We look at 8 crystals that contain zirconium in this table. The columns hold the Fermi velocity and density of states near the Fermi level. Every value was calculated with VASP using MS0.

```
crystal	structure	mean Fermi velocity (×10⁵ m/s)	DOS within 0.2 eV of the Fermi level (states/eV per atom)
LuZrN2	R-3m	8.463	0.23
YZrN2	R-3m	8.434	0.23
ZrO	rock salt	7.761	0.46
LaZrN2	R-3m	7.550	0.26
ZrS	P4/nmm	5.000	0.63
ZrS	NiAs type	4.162	0.35
ZrS	zinc blende	3.644	1.08
ZrPbPI	R3m	2.464	0.57
```

Now compare Fermi velocity and density of states near the Fermi level. Crystals with a higher Fermi velocity mostly have a lower density of states near the Fermi level. This is a tendency, not a strict rule. Not every pair follows the trend. For ZrO the Fermi velocity is 7.761 ×10⁵ m/s and the density of states near the Fermi level is 0.46 states/eV per atom. For LaZrN2 they are 7.550 ×10⁵ m/s and 0.26 states/eV per atom. So ZrO has the higher Fermi velocity, but its density of states near the Fermi level is higher. Compare two groups. Group one: the 3 crystals that contain nitrogen, with a mean Fermi velocity of 8.149 ×10⁵ m/s. Group two: the rest, with 4.606 ×10⁵ m/s.